The table below gives the formation energy, volume per atom and density of 7 crystals of space group Imm2, calculated with r2SCAN in the unnamed plane-wave code. Do not confuse the mean atomic mass with the calculated values. It is taken from the formula.

| crystal | formation energy (eV/atom) | volume per atom (Å³) | density (g/cm³) | mean atomic mass (u) |
|---|---|---|---|---|
| Sr2CdWO6 | −2.5665 | 13.949 | 6.8 | 57 |
| Hf2Ti2NbN5 | −1.7439 | 10.665 | 9.6 | 62 |
| GeSnO4 | −1.7939 | 10.688 | 6.6 | 43 |
| Hg3Te2Se | −0.2117 | 33.435 | 7.7 | 156 |
| GeSb2Te3Se | −0.0283 | 31.551 | 5.8 | 111 |
| Zn5TeSe3S | −0.7941 | 23.168 | 5.2 | 72 |
| Si5Ge7Sn2 | 0.0525 | 23.220 | 4.5 | 63 |

You will see that formation energy and mean atomic mass tend to rise together: where the formation energy is higher, the mean atomic mass is mostly higher as well. The tendency does not hold everywhere. Take Si5Ge7Sn2 and Hg3Te2Se: Si5Ge7Sn2 has the higher formation energy, 0.0525 eV/atom against −0.2117 eV/atom, but its mean atomic mass of 63 u is lower than the 156 u of Hg3Te2Se. Of all the crystals listed, Si5Ge7Sn2 has the highest formation energy (0.0525 eV/atom) and Sr2CdWO6 the lowest (−2.5665 eV/atom). It helps to group the crystals. Those that contain selenium, 3 in all, have a mean formation energy of −0.3447 eV/atom, while the others come to −1.5130 eV/atom.